The following table lists 10 crystals that contain indium together with their mean nearest-neighbour distance, bulk modulus, longitudinal speed of sound and Poisson's ratio, values that were obtained from MACE-MPA-0+D3(BJ) calculations carried out in MACE.

```
crystal              mean nearest-neighbour distance (Å)  bulk modulus (GPa)  longitudinal speed of sound (km/s)  Poisson's ratio
In3Sb3Te4SeS4 (Cm)                                 2.748               31.62                                2.84            0.337
In3SbAs2 (Cmc2_1)                                  2.680               51.22                                3.71            0.334
GaIn4As5 (Imm2)                                    2.579               58.96                                4.03            0.334
AlGa3In2Sb3As3 (Cm)                                2.544               55.75                                4.10            0.303
Al3Ga2InAs4P2 (P1)                                 2.408               83.19                                5.58            0.307
LiInO2 (R-3m)                                      2.211              103.69                                5.43            0.286
InN (wurtzite)                                     2.172              120.43                                5.28            0.313
Al3Ga5In2N10 (Pm)                                  2.103              223.98                                7.54            0.268
ScZn2Al2InO8 (C2/m)                                1.976              172.59                                7.36            0.307
AlGa2InO6 (Cm)                                     1.880              142.45                                6.14            0.334
```

The mean nearest-neighbour distance and the bulk modulus tend to run in opposite directions here: a larger mean nearest-neighbour distance usually goes together with a lower bulk modulus. Al3Ga5In2N10 runs against this tendency: its mean nearest-neighbour distance of 2.103 Å is larger than that of AlGa2InO6 (1.880 Å), yet its bulk modulus, 223.98 GPa, is higher than the 142.45 GPa found for AlGa2InO6. Of all the crystals listed, In3Sb3Te4SeS4 shows the largest mean nearest-neighbour distance (2.748 Å), while the smallest mean nearest-neighbour distance belongs to AlGa2InO6 (1.880 Å).